# Silver vacancies and their maximum shift of a host atom and density of states near the Fermi level

The following table contains calculated maximum shift of a host atom and density of states near the Fermi level for 10 silver vacancies. All calculations used PBEsol and were run in the unnamed code.

```json
[
  {"crystal": "AlCuAg", "crystal structure": "Imm2", "defect": "Ag vacancy, cell of 26 atoms", "max. shift of a host atom (Å)": 0.30, "DOS within 0.4 eV of the Fermi level (states/eV per atom)": 0.25},
  {"crystal": "Li4InAg2Bi", "crystal structure": "R3m", "defect": "Ag vacancy (next to 1 Bi, 3 In and 10 Li), cell of 31 atoms", "max. shift of a host atom (Å)": 0.13, "DOS within 0.4 eV of the Fermi level (states/eV per atom)": 0.27},
  {"crystal": "Ag3Au", "crystal structure": "I4/mmm", "defect": "Ag vacancy (site 1 of 2), cell of 31 atoms", "max. shift of a host atom (Å)": 0.05, "DOS within 0.4 eV of the Fermi level (states/eV per atom)": 0.27},
  {"crystal": "Ag2Te", "crystal structure": "P2_1/c", "defect": "Ag vacancy (10-fold site), cell of 23 atoms", "max. shift of a host atom (Å)": 0.21, "DOS within 0.4 eV of the Fermi level (states/eV per atom)": 0.27},
  {"crystal": "Cu3Ag3Sn2", "crystal structure": "Pm", "defect": "Ag vacancy (site 2 of 3), cell of 31 atoms", "max. shift of a host atom (Å)": 0.40, "DOS within 0.4 eV of the Fermi level (states/eV per atom)": 0.28},
  {"crystal": "CuAg5Sn2", "crystal structure": "Pmm2", "defect": "Ag vacancy (site 1 of 3), cell of 31 atoms", "max. shift of a host atom (Å)": 0.11, "DOS within 0.4 eV of the Fermi level (states/eV per atom)": 0.28},
  {"crystal": "AgAu3", "crystal structure": "C2/m", "defect": "Ag vacancy, cell of 35 atoms", "max. shift of a host atom (Å)": 0.06, "DOS within 0.4 eV of the Fermi level (states/eV per atom)": 0.30},
  {"crystal": "In4CuAg", "crystal structure": "I422", "defect": "Ag vacancy, cell of 23 atoms", "max. shift of a host atom (Å)": 0.14, "DOS within 0.4 eV of the Fermi level (states/eV per atom)": 0.40},
  {"crystal": "Nb3Ag", "crystal structure": "P2/m", "defect": "Ag vacancy, cell of 31 atoms", "max. shift of a host atom (Å)": 0.19, "DOS within 0.4 eV of the Fermi level (states/eV per atom)": 0.88},
  {"crystal": "Co3Ag3Sb2", "crystal structure": "P4mm", "defect": "Ag vacancy (next to 6 Ag, 2 Co and 4 Sb), cell of 31 atoms", "max. shift of a host atom (Å)": 0.16, "DOS within 0.4 eV of the Fermi level (states/eV per atom)": 0.91}
]
```

For the crystals considered here, knowing the maximum shift of a host atom gives little indication of the density of states near the Fermi level. The values of maximum shift of a host atom span the interval between 0.05 Å, for the Ag vacancy in Ag3Au, and 0.40 Å, for the Ag vacancy in Cu3Ag3Sn2.